Here are formation energy, density and volume per atom for 6 crystals of space group I4mm. The calculations used PET-OMat-S and were carried out in UPET. Mean atomic masses were not calculated by the method. They are taken from the formula.

```
crystal,formation energy (eV/atom),density (g/cm³),volume per atom (Å³),mean atomic mass (u)
Cs2InBiBr5Cl,-1.38,4.0,42.33,102.46
BaGa3Cu,-0.35,6.2,21.98,82.01
YSc3In3N7,-0.95,6.2,12.68,47.59
TiTaVC3,-0.67,8.5,10.23,52.63
Al4CoNiPt2,-0.79,9.5,13.42,76.96
HfRuMoN3,-0.48,10.7,10.81,69.59
```

The volumes per atom mostly run against the densities. A crystal with a higher density usually has a smaller volume per atom. Compare Al4CoNiPt2 with YSc3In3N7. The density of Al4CoNiPt2, 9.5 g/cm³, is higher than the 6.2 g/cm³ of YSc3In3N7. The volume per atom of Al4CoNiPt2, 13.42 Å³, is larger than the 12.68 Å³ of YSc3In3N7. This goes against the tendency. The mean atomic mass is 76.96 u for Al4CoNiPt2 and 47.59 u for YSc3In3N7. This difference outweighs the larger volume per atom of Al4CoNiPt2. That is why Al4CoNiPt2 is denser than YSc3In3N7. The density ranges from 4.0 g/cm³ for Cs2InBiBr5Cl to 10.7 g/cm³ for HfRuMoN3.